## Change in volume per atom, distance to the site's neighbours and density of states near the Fermi level of platinum-doped crystals: calculated values

The following table covers 8 platinum-doped crystals. The change in volume per atom, distance to the site's neighbours and density of states near the Fermi level given there were calculated in VASP with r2SCAN.

```
crystal,crystal structure,defect,change in volume (%),mean distance to neighbours (Å),DOS within 0.4 eV of the Fermi level (states/eV per atom)
YNiC2,Amm2,"Pt-doped, cell of 32 atoms",1.916,2.0720,0.29
LiBeCuIr,F-43m,"Pt-doped, cell of 32 atoms",1.090,2.4099,0.28
SrPd2Ge2,I4/mmm,"Pt-doped, cell of 25 atoms",0.104,2.5097,0.51
Ni2B,I4/mcm,"Pt-doped, cell of 24 atoms",3.106,2.5198,0.61
AlNi,CsCl type,"Pt-doped, cell of 32 atoms",0.781,2.5782,0.43
ZrNi3,P6_3/mmc,"Pt-doped, cell of 24 atoms",1.800,2.6719,0.34
ThAlRh,P-62m,"Pt-doped, cell of 27 atoms",0.376,2.7869,0.58
OsMo3,Pm-3n,"Pt-doped, cell of 32 atoms",0.153,2.8072,0.94
```

The density of states near the Fermi level is highest for Pt-doped OsMo3 and lowest for Pt-doped LiBeCuIr, at 0.94 states/eV per atom and 0.28 states/eV per atom. The distance to the site's neighbours and the density of states near the Fermi level tend to rise together: crystals with a larger distance to the site's neighbours mostly show a higher density of states near the Fermi level.

This does not hold for Pt-doped ZrNi3 and Pt-doped SrPd2Ge2. The distance to the site's neighbours of Pt-doped ZrNi3 is larger, at 2.6719 Å against 2.5097 Å, but its density of states near the Fermi level is lower, at 0.34 states/eV per atom against 0.51 states/eV per atom. For Pt-doped ThAlRh and Pt-doped OsMo3, the distance to the site's neighbours hardly differs (2.7869 Å against 2.8072 Å), while the density of states near the Fermi level differs clearly (0.58 states/eV per atom against 0.94 states/eV per atom).